**Log entry: band gaps of crystals of space group P2**

I calculated the band gaps of 7 crystals of space group P2 with PBE+D3(BJ) in GPAW, and the table below lists the results. I took the mean atomic mass from the formula, not from the calculations.

```
crystal     mean atomic mass (u)  band gap (eV)
ScTa2BiSe8                103.97          0.293
Ta2AlBiSe8                102.47          0.000
ZrHfI4Cl4                  91.91          1.905
VPtSn2S8                   61.66          0.000
TiBr2Cl2                   55.71          1.701
ZrHfCl4F4                  48.75          3.995
HfSnF8                     44.92          4.114
```

Crystals with a higher mean atomic mass mostly have a smaller band gap, though not in every case. I note ScTa2BiSe8 as an exception. Against VPtSn2S8, it has the higher mean atomic mass (103.97 u against 61.66 u), while its band gap is larger (0.293 eV against 0.000 eV). Mean band gap: 3.338 eV over the 3 crystals that contain hafnium, 0.498 eV over all others. Keep in mind that PBE+D3(BJ) band gaps generally come out below the measured ones. A caveat: calculations of this kind don't show which of these crystals can be made, and a few exist only in theory.